# Basal-plane phonon-limited resistivity at 300 K, elastic constant C11, elastic constant C12 and electron mean free path at 300 K calculated for crystals of three elements

Calculated values of the basal-plane phonon-limited resistivity at 300 K, elastic constant C11, elastic constant C12 and electron mean free path at 300 K are reported for 14 crystals of three elements. The unnamed code was used throughout, with PBEsol as the method.

| crystal | structure | basal-plane phonon-limited resistivity at 300 K (μΩ cm) | C11 (GPa) | C12 (GPa) | electron mean free path at 300 K (nm) |
|---|---|---|---|---|---|
| Zr2TiN3 | P-3m1 | 17.41 | 481.36 | 145 | 5.0 |
| CuIr2W | P4/mmm | 10.98 | 534.88 | 135 | 5.2 |
| ScNiGe | P-62m | 38.86 | 220.65 | 76 | 5.9 |
| Al2RhIr | P3m1 | 11.64 | 303.72 | 112 | 6.3 |
| TiAlAg2 | P4mm | 15.83 | 186.75 | 74 | 7.6 |
| Ti2RuMo | P4/mmm | 9.24 | 341.54 | 158 | 7.9 |
| TiAl2Ru3 | P4/mmm | 10.52 | 373.64 | 145 | 8.1 |
| Mo2AsP | P-6m2 | 14.55 | 326.63 | 125 | 9.2 |
| VSiGe | P4/nmm | 11.42 | 244.27 | 155 | 10.2 |
| In2Ni2Au | P3m1 | 7.76 | 185.97 | 113 | 11.1 |
| NiAgSn2 | P-3m1 | 7.19 | 138.31 | 80 | 12.8 |
| Ir3Ru3W2 | P-6m2 | 10.96 | 675.60 | 213 | 13.8 |
| In2Cu2Au | P3m1 | 6.77 | 152.79 | 99 | 15.5 |
| Al3NiAg | P3m1 | 5.71 | 207.23 | 80 | 25.7 |

Among the crystals considered, Ir3Ru3W2 has the highest elastic constant C11, at 675.60 GPa, while the lowest elastic constant C11, 138.31 GPa, is obtained for NiAgSn2. Crystals with a higher elastic constant C11 tend to have a higher elastic constant C12 as well.

An exception is found for CuIr2W and Ti2RuMo. The elastic constant C11 of CuIr2W is higher (534.88 GPa against 341.54 GPa), yet its elastic constant C12 is lower (135 GPa against 158 GPa). A mean elastic constant C11 of 504.73 GPa is obtained for the 3 crystals that contain iridium, and one of 259.92 GPa for the remaining crystals.